Using UPET at the PET-OMat-S level, I obtained the density and mean nearest-neighbour distance for 9 crystals that contain oxygen, as tabulated below. The mean atomic mass is taken from the formula of each crystal and does not come from the computations.

| crystal | structure | density (g/cm³) | mean nearest-neighbour distance (Å) | mean atomic mass (u) |
|---|---|---|---|---|
| AgSbO3 | cubic perovskite | 7.26 | 2.1604 | 55.5 |
| PbSb2As2O9 | I4/mmm | 5.68 | 2.0282 | 53.2 |
| NiAgO2 | R-3m | 6.88 | 2.0193 | 49.6 |
| ScNbSn2O6 | P4/mmm | 5.71 | 2.1587 | 47.1 |
| CaCdO2 | P4/mmm | 5.51 | 2.3960 | 46.1 |
| LiSb3O8 | P2_1/c | 5.87 | 1.9982 | 41.7 |
| HfTi2MoO8 | P422 | 6.63 | 1.9396 | 41.5 |
| Fe3O2F4 | Pmn2_1 | 4.31 | 1.9911 | 30.6 |
| Li16Sb2N8O | R-3 | 3.00 | 2.0175 | 17.9 |

In terms of mean nearest-neighbour distance, CaCdO2 (2.3960 Å) and HfTi2MoO8 (1.9396 Å) mark the two ends of the set. As a rule, though not without exceptions, the crystals with a higher mean atomic mass are also those whose mean nearest-neighbour distance is larger. Compare PbSb2As2O9 and CaCdO2. The mean atomic mass of PbSb2As2O9 is higher (53.2 u against 46.1 u), but its mean nearest-neighbour distance is smaller (2.0282 Å against 2.3960 Å), contrary to the tendency.